### Crystals of space group I4/mmm that contain tellurium: volume per atom and density

For 7 crystals of space group I4/mmm that contain tellurium, the volume per atom and density below were computed with PBE using VASP. The column of mean atomic mass is taken from the formula alone.

\begin{tabular}{lrrr}
\hline
crystal & mean atomic mass (u) & volume per atom (Å³) & density (g/cm³) \\
\hline
Bi2Te & 181.9 & 40.2 & 7.514 \\
GeSb2Te4 & 118.1 & 32.8 & 5.987 \\
TeSe3 & 91.1 & 32.3 & 4.691 \\
Sn2Sb3Te & 121.7 & 30.6 & 6.607 \\
Y2Te & 101.8 & 29.0 & 5.830 \\
Cd2HgTe3 & 134.7 & 28.9 & 7.752 \\
Be3Te2S & 52.4 & 19.4 & 4.486 \\
\hline
\end{tabular}

The density ranges from 4.486 g/cm³ for Be3Te2S to 7.752 g/cm³ for Cd2HgTe3. Where the mean atomic mass is higher, the density tends to be higher too. Compare Bi2Te and Cd2HgTe3: the mean atomic mass is 181.9 u against 134.7 u, so higher for Bi2Te, but the density of Bi2Te, 7.514 g/cm³, is lower than the 7.752 g/cm³ of Cd2HgTe3. Although the atoms of Bi2Te are heavier, its volume per atom of 40.2 Å³, against 28.9 Å³ for Cd2HgTe3, makes it the less dense of the two.